### A look at elastic constant C13, elastic constant C44 and elastic constant C11 in crystals of three elements

Here are 12 crystals of three elements, with their elastic constant C13, elastic constant C44 and elastic constant C11 as calculated with PET-OMat-S using UPET 0.3.1. The column for mean atomic mass is the exception here: it is read off the formula, not computed.

<table>
<tr><th>crystal</th><th>C13 (GPa)</th><th>C44 (GPa)</th><th>C11 (GPa)</th><th>mean atomic mass (u)</th></tr>
<tr><td>Nb4CN2 (I-4m2)</td><td>123.9</td><td>99.1</td><td>533.50</td><td>58.8</td></tr>
<tr><td>Al2PN (R-3m)</td><td>109.6</td><td>90.0</td><td>189.49</td><td>24.7</td></tr>
<tr><td>ScZnSi (P-6m2)</td><td>69.4</td><td>70.0</td><td>199.96</td><td>46.1</td></tr>
<tr><td>AlBP2 (P3m1)</td><td>41.1</td><td>68.8</td><td>179.68</td><td>24.9</td></tr>
<tr><td>FeCo2Pt4 (R-3m)</td><td>117.4</td><td>68.7</td><td>349.63</td><td>136.3</td></tr>
<tr><td>Mn2AlAu (P4/mmm)</td><td>89.3</td><td>66.1</td><td>90.18</td><td>83.5</td></tr>
<tr><td>NiAgRu2 (R-3m)</td><td>106.7</td><td>63.8</td><td>367.74</td><td>92.2</td></tr>
<tr><td>Ga3In2P5 (R3m)</td><td>33.6</td><td>34.4</td><td>121.98</td><td>59.4</td></tr>
<tr><td>SiGeS4 (I-4)</td><td>19.3</td><td>23.3</td><td>44.58</td><td>38.2</td></tr>
<tr><td>CaCoF6 (R-3m)</td><td>52.8</td><td>13.7</td><td>24.49</td><td>26.6</td></tr>
<tr><td>Cu3SnO (P-4m2)</td><td>71.5</td><td>13.0</td><td>83.90</td><td>65.1</td></tr>
<tr><td>CsLaCl4 (R-3m)</td><td>14.0</td><td>11.6</td><td>34.28</td><td>68.9</td></tr>
</table>

Looking at elastic constant C44 alone, Nb4CN2 leads with 99.1 GPa, and CsLaCl4 trails with 11.6 GPa. Where the elastic constant C11 is higher, the elastic constant C44 is mostly higher too.

Not every pair fits. With an elastic constant C11 of 367.74 GPa, NiAgRu2 is ahead of Al2PN at 189.49 GPa, but its elastic constant C44 of 63.8 GPa is lower than the 90.0 GPa of Al2PN. The 3 crystals that contain aluminium have a mean elastic constant C44 of 75.0 GPa, the others one of 44.2 GPa.